**Band gap, formation energy and volume per atom of crystals of space group C2/c**

Below are 17 crystals of space group C2/c. For each, band gap, formation energy and volume per atom were calculated with PBE, using CP2K 2026.2.

| crystal | band gap (eV) | formation energy (eV/atom) | volume per atom (Å³) |
|---|---|---|---|
| Li2ZrO3 | 3.93 | −2.75 | 10.441 |
| MgSiO3 | 4.54 | −2.69 | 11.261 |
| ScCuSi2O6 | 2.71 | −2.47 | 14.393 |
| NaGaSi2O6 | 4.05 | −2.40 | 10.944 |
| NaLiV2O6 | 3.03 | −2.34 | 14.291 |
| LiTaGeO5 | 3.80 | −2.33 | 12.815 |
| BiVO4 | 1.05 | −1.75 | 12.808 |
| ScAuO3 | 1.02 | −1.72 | 13.358 |
| Ti3CN2 | 0.00 | −1.53 | 9.799 |
| Li2PbO3 | 0.91 | −1.42 | 11.352 |
| BiSbO4 | 2.13 | −1.16 | 13.900 |
| LiNbSe3 | 0.00 | −0.75 | 22.691 |
| HfTaVC3 | 0.00 | −0.72 | 10.840 |
| PtP2 | 0.00 | −0.59 | 17.137 |
| Ta3WC4 | 0.00 | −0.50 | 10.868 |
| AuSbS2 | 1.13 | −0.13 | 29.876 |
| AlTlH4 | 1.03 | 0.11 | 11.970 |

- A larger band gap mostly goes with a lower formation energy.
- AuSbS2 does not follow this. Its band gap is larger than that of Ti3CN2, 1.13 eV against 0.00 eV. Yet its formation energy is higher: −0.13 eV/atom against −1.53 eV/atom.
- The mean band gap is 3.77 eV for the 3 crystals that contain silicon. It is 1.29 eV for the rest.
- Compare ScAuO3 and AlTlH4. The band gap is 1.02 eV and 1.03 eV, nearly equal. The formation energy is −1.72 eV/atom and 0.11 eV/atom, clearly different.

The volumes here come from PBE. They are usually slightly larger than measured, and the densities slightly lower.